**Lattice parameter a and density for a set of crystals of space group P6/mmm that contain palladium**

We calculated the lattice parameter a and density of 9 crystals of space group P6/mmm that contain palladium with PET-OMat-S, using UPET 0.3.1. The results are collected in the table. The mean atomic mass is given by the formula of each crystal and was not computed.

```
crystal       mean atomic mass (u)  a (Å)  density (g/cm³)
CaZn2Pd3                     81.68  5.607            7.435
LaPd2Ge3                     94.94  5.560            8.140
Na2Ni3Pd3Ge4                 69.32  5.477            6.947
LaPd2Si3                     72.67  5.404            6.881
LaPd5                       111.83  5.382            9.871
NaLaPd10                    102.18  5.362            9.168
CaPd5                        95.36  5.343            8.601
CaHfPd10                    106.90  5.211           10.008
LaPd2                       117.25  4.550            8.522
```

On the whole, a higher mean atomic mass goes together with a smaller lattice parameter a in this table. One exception is CaZn2Pd3. Its mean atomic mass is higher than that of Na2Ni3Pd3Ge4 (81.68 u against 69.32 u), and still its lattice parameter a, at 5.607 Å, is larger than that of Na2Ni3Pd3Ge4, at 5.477 Å.

We also find the tendency broken for LaPd2Ge3 relative to LaPd2Si3. Even though the mean atomic mass of LaPd2Ge3 is higher (94.94 u, against 72.67 u for LaPd2Si3), the computed lattice parameter a of LaPd2Ge3, 5.560 Å, is larger than the 5.404 Å obtained for LaPd2Si3. The largest lattice parameter a in the table belongs to CaZn2Pd3, at 5.607 Å. The smallest belongs to LaPd2, at 4.550 Å.